## Crystals of space group Pm-3m: Young's modulus and Poisson's ratio

Listed below are 8 crystals of space group Pm-3m with their Young's modulus and Poisson's ratio, all calculated in the unnamed plane-wave code with PBEsol.

```
crystal	Young's modulus (GPa)	Poisson's ratio
La3MgO	87	0.2643
Ti3AlGe	113	0.3071
Ni4N	196	0.3612
NbO	403	0.2458
VO	414	0.2566
Zr4CN3	420	0.2383
TaO	449	0.2368
MgHf3N4	459	0.2046
```

As a rule, the Poisson's ratio is lower where the Young's modulus is higher, with some exceptions. One exception is Ni4N. It has a higher Young's modulus than La3MgO, 196 GPa against 87 GPa, but a higher Poisson's ratio, 0.3612 against 0.2643. MgHf3N4 has the highest Young's modulus in the table (459 GPa). The lowest belongs to La3MgO (87 GPa). The series VO 414 GPa, NbO 403 GPa, TaO 449 GPa changes a single element down its group, and the Young's modulus changes direction along the way.